### Calculated degree of spin polarisation near the Fermi level, maximum atomic spin moment and density of states near the Fermi level for crystals that contain nickel

For 14 crystals that contain nickel I calculated the degree of spin polarisation near the Fermi level, maximum atomic spin moment and density of states near the Fermi level with LAK, using VASP, and collected the results below. Structures: relaxed earlier with PBE, then used as they were. No calculation is behind the mean atomic mass. It is read off the formula.

```json
[
  {"crystal": "Ni3Au (Cu3Au type)", "degree of spin polarisation (%)": 78, "mean atomic mass (u)": 93, "max. spin moment of an atom (μB)": 0.9, "DOS within 0.2 eV of the Fermi level (states/eV per atom)": 1.2},
  {"crystal": "Ni3Pt (Cu3Au type)", "degree of spin polarisation (%)": 75, "mean atomic mass (u)": 93, "max. spin moment of an atom (μB)": 1.0, "DOS within 0.2 eV of the Fermi level (states/eV per atom)": 1.1},
  {"crystal": "NiPd (CsCl type)", "degree of spin polarisation (%)": 79, "mean atomic mass (u)": 83, "max. spin moment of an atom (μB)": 1.0, "DOS within 0.2 eV of the Fermi level (states/eV per atom)": 0.9},
  {"crystal": "NiPt (P4/mmm)", "degree of spin polarisation (%)": 62, "mean atomic mass (u)": 127, "max. spin moment of an atom (μB)": 1.1, "DOS within 0.2 eV of the Fermi level (states/eV per atom)": 0.8},
  {"crystal": "Y2NiSiO6 (P4/mmm)", "degree of spin polarisation (%)": 11, "mean atomic mass (u)": 36, "max. spin moment of an atom (μB)": 1.7, "DOS within 0.2 eV of the Fermi level (states/eV per atom)": 0.1},
  {"crystal": "NdNi2Ge2 (I4/mmm)", "degree of spin polarisation (%)": 30, "mean atomic mass (u)": 81, "max. spin moment of an atom (μB)": 2.9, "DOS within 0.2 eV of the Fermi level (states/eV per atom)": 0.9},
  {"crystal": "FeNi (I4_1/amd)", "degree of spin polarisation (%)": 62, "mean atomic mass (u)": 57, "max. spin moment of an atom (μB)": 3.1, "DOS within 0.2 eV of the Fermi level (states/eV per atom)": 0.7},
  {"crystal": "FeCoNi2 (F-43m)", "degree of spin polarisation (%)": 75, "mean atomic mass (u)": 58, "max. spin moment of an atom (μB)": 3.1, "DOS within 0.2 eV of the Fermi level (states/eV per atom)": 1.0},
  {"crystal": "FeNiPtMo (P4mm)", "degree of spin polarisation (%)": 0, "mean atomic mass (u)": 101, "max. spin moment of an atom (μB)": 3.3, "DOS within 0.2 eV of the Fermi level (states/eV per atom)": 0.7},
  {"crystal": "FeNi2 (cubic Laves)", "degree of spin polarisation (%)": 65, "mean atomic mass (u)": 58, "max. spin moment of an atom (μB)": 3.3, "DOS within 0.2 eV of the Fermi level (states/eV per atom)": 0.7},
  {"crystal": "FeNiIr2 (P4/mmm)", "degree of spin polarisation (%)": 1, "mean atomic mass (u)": 125, "max. spin moment of an atom (μB)": 3.3, "DOS within 0.2 eV of the Fermi level (states/eV per atom)": 0.9},
  {"crystal": "MnFeNiPt (Pmmm)", "degree of spin polarisation (%)": 37, "mean atomic mass (u)": 91, "max. spin moment of an atom (μB)": 3.9, "DOS within 0.2 eV of the Fermi level (states/eV per atom)": 0.5},
  {"crystal": "MnInNiAg (P4mm)", "degree of spin polarisation (%)": 18, "mean atomic mass (u)": 84, "max. spin moment of an atom (μB)": 4.1, "DOS within 0.2 eV of the Fermi level (states/eV per atom)": 0.5},
  {"crystal": "Mn2NiAuPb2 (R3m)", "degree of spin polarisation (%)": 1, "mean atomic mass (u)": 130, "max. spin moment of an atom (μB)": 4.2, "DOS within 0.2 eV of the Fermi level (states/eV per atom)": 0.4}
]
```

Crystals with a larger maximum atomic spin moment mostly have a lower degree of spin polarisation near the Fermi level, though not in every case. FeNi2 and Y2NiSiO6 go against this. FeNi2 has the larger maximum atomic spin moment of the two (3.3 μB against 1.7 μB), yet its degree of spin polarisation near the Fermi level is higher: 65 % against 11 %.

3 of the crystals contain manganese. Their maximum atomic spin moment averages 4.1 μB, while the others come to 2.2 μB. Mn2NiAuPb2 has the largest maximum atomic spin moment in the table at 4.2 μB, and Ni3Au the smallest at 0.9 μB.